## A computational survey of minimum direct gap and ionisation energy in films with (110) faces

The table lists the minimum direct gap and ionisation energy of 12 films with (110) faces, calculated at the HSEsol level with VASP. Structural relaxation preceded the present calculations and was carried out with PBE.

```
crystal         crystal structure                    film  minimum direct gap (eV)  ionisation energy (eV)
NaAgO(110)           half-Heusler                   6.0 Å                     1.38                     4.5
SiGe(110)             zinc blende        11.9 Å, H-capped                     1.58                     4.9
InSb(110)             zinc blende                   9.4 Å                     1.25                     5.0
HgTe(110)             zinc blende                   9.4 Å                     1.14                     5.5
InN(110)              zinc blende                   5.4 Å                     1.43                     5.9
InCuSe2(110)                I-42d                   6.2 Å                     1.83                     5.9
GaCuSe2(110)                I-42d                  10.0 Å                     1.87                     6.0
CdPdO2(110)                  Pmna                   5.3 Å                     2.23                     6.2
AlCuS2(110)                 I-42d                   7.6 Å                     3.11                     6.5
BaCl2(110)               fluorite                  12.9 Å                     5.90                     7.1
Hf2Sn3O10(110)                  –  7 Å, Hf at the surface                     3.12                     7.3
SiO2(110)                  C222_1                  13.2 Å                     3.13                     7.7
```

The minimum direct gap ranges from 1.14 eV for HgTe(110) to 5.90 eV for BaCl2(110). Crystals with a higher ionisation energy tend to have a larger minimum direct gap. A counterexample is given by HgTe(110) and NaAgO(110). With an ionisation energy of 5.5 eV, HgTe(110) exceeds NaAgO(110) (4.5 eV) in this respect, but its minimum direct gap, 1.14 eV, is smaller than the 1.38 eV found for NaAgO(110).